Table of density of states near the Fermi level and work function for sheets that contain tellurium

The values in the following table are density of states near the Fermi level and work function for 6 sheets that contain tellurium, all computed with PBEsol in GPAW 26.7.0. The crystal structures had been relaxed with PBE+D3(BJ) before these calculations.

| crystal | form | DOS within 0.2 eV of the Fermi level (states/eV per atom) | work function (eV) |
|---|---|---|---|
| ZrHf2Te3Se3 | 2 layers | 0.20 | 4.979 |
| HfTeSe | 5 layers | 0.22 | 4.949 |
| SiTe2 | parallel, Te over a deeper Te | 0.47 | 4.818 |
| HfTe2 | parallel, Te over Hf | 0.27 | 4.751 |
| ZrTeSe | single layer | 0.27 | 4.964 |
| HfTe3 | 3 layers | 0.33 | 4.721 |

Of all entries, SiTe2 shows the highest density of states near the Fermi level (0.47 states/eV per atom) and ZrHf2Te3Se3 the lowest (0.20 states/eV per atom). Crystals with a higher density of states near the Fermi level tend to have a smaller work function, though not in every case. For SiTe2 and HfTe2 the order is different: SiTe2 has the higher density of states near the Fermi level (0.47 states/eV per atom versus 0.27 states/eV per atom), while its work function (4.818 eV) is larger than that of HfTe2 (4.751 eV).